## Crystals of space group Pm: mean nearest-neighbour distance and density

The mean nearest-neighbour distance and density of 8 crystals of space group Pm in this table come from PBEsol calculations in VASP 6.6.1. The atomic mass column is taken from the chemical formula alone.

| crystal | mean nearest-neighbour distance (Å) | mean atomic mass (u) | density (g/cm³) |
|---|---|---|---|
| Be2Si2AsP3 | 2.1790 | 30 | 2.96 |
| VMnP2Br2 | 2.3209 | 55 | 5.14 |
| HfSi5N8 | 1.7522 | 31 | 4.48 |
| LiNbAlBiO6 | 1.9276 | 43 | 6.10 |
| Al3GaInSb5 | 2.6727 | 87 | 4.81 |
| Zr3Nb5Si8 | 2.5268 | 60 | 6.29 |
| MgZn7O8 | 1.9711 | 38 | 5.34 |
| In2Ag2Au3Sb3 | 2.8164 | 140 | 10.41 |

In2Ag2Au3Sb3 has the highest density in the table, 10.41 g/cm³, and Be2Si2AsP3 the lowest, 2.96 g/cm³. Where the density is higher, the mean atomic mass is usually higher too. The trend fails for LiNbAlBiO6 against Al3GaInSb5. Density: 6.10 g/cm³ and 4.81 g/cm³. Mean atomic mass: 43 u and 87 u. So LiNbAlBiO6 has the higher density, yet its mean atomic mass is lower. The less dense crystal is Al3GaInSb5, despite its heavier atoms. Its volume per atom of 30.2 Å³, against 11.8 Å³ for LiNbAlBiO6, outweighs the extra mass.